Table of formation energy, elastic constant C13 and bulk modulus: crystals of space group R3 that contain silicon

The table below lists the formation energy, elastic constant C13 and bulk modulus of 12 crystals of space group R3 that contain silicon, which I calculated with SevenNet-l3i5 in SevenNet.

```
crystal,formation energy (eV/atom),C13 (GPa),bulk modulus (GPa)
FeNi3Si4,-0.4984,191.4,210
Si3Ge3N8,-0.5183,102.4,212
Pd4Si3Ge,-0.4221,156.2,171
Ru8Si7Ge,-0.5967,63.5,126
VCo3Si4,-0.5359,151.4,195
Co3PtSi3Ge,-0.4789,172.9,207
Ni8Si7Ge,-0.4044,154.7,173
HfZn2SiO6,-2.3121,58.4,134
Ni4Si3Ge,-0.3684,145.8,163
Co3WSi4,-0.4646,148.7,202
ZnCuSi2O6,-1.9046,92.4,177
FeCo3Si4,-0.6050,143.7,205
```

The formation energy ranges from -2.3121 eV/atom for HfZn2SiO6 to -0.3684 eV/atom for Ni4Si3Ge. Sorting by elastic constant C13 roughly sorts by formation energy too, since higher elastic constants C13 tend to come with higher formation energies.

I note FeNi3Si4 against Ni4Si3Ge as an exception: the elastic constant C13 is 191.4 GPa vs. 145.8 GPa, so the elastic constant C13 of FeNi3Si4 is higher, while its formation energy, -0.4984 eV/atom, is lower than the -0.3684 eV/atom I get for Ni4Si3Ge. Mean formation energy: -0.4648 eV/atom for the 6 crystals that contain germanium, -1.0534 eV/atom for the others.